**Crystals that contain chlorine and their band gap and effective hole mass**

Calculated values of band gap and effective hole mass are reported here for 9 crystals that contain chlorine. They were obtained with CP2K at the PBE level. Prior to these calculations, the geometries were optimised with PBEsol. The mean atomic mass is fixed by the chemical formula and is therefore not a result of the calculations.

| crystal | structure | band gap (eV) | mean atomic mass (u) | hole mass (mₑ) |
|---|---|---|---|---|
| Li2HCl | R-3m | 4.12 | 12.6 | 0.775 |
| Li2Cu2NCl | Immm | 1.79 | 31.7 | 1.477 |
| Na4BrCl3 | Pm-3m | 4.88 | 34.8 | 1.185 |
| Na2BrCl | P4/mmm | 4.61 | 40.3 | 1.102 |
| Sn2PClO4 | Ama2 | 2.59 | 46.0 | 0.674 |
| Li2AuCl3 | P-3m1 | 1.44 | 52.9 | 1.218 |
| KInBrCl | P4mm | 2.56 | 67.3 | 1.127 |
| In2AuCl3 | P-3m1 | 1.06 | 88.8 | 0.572 |
| Cs2Pb2IBr2Cl3 | Pmm2 | 1.49 | 107.3 | 0.183 |

On the whole, the band gap tends to be smaller where the mean atomic mass is higher. Na4BrCl3 and Li2HCl provide a counterexample. The mean atomic mass of Na4BrCl3 is higher (34.8 u against 12.6 u), but the band gap of Na4BrCl3 is larger (4.88 eV against 4.12 eV). Na4BrCl3 shows the largest band gap of all entries, 4.88 eV. At the other end of the range lies In2AuCl3, with 1.06 eV.

It is well established that PBE tends to give band gaps below the measured ones. No conclusion about the synthesis of these crystals can be drawn from calculations of this type, and some of the structures exist only on paper.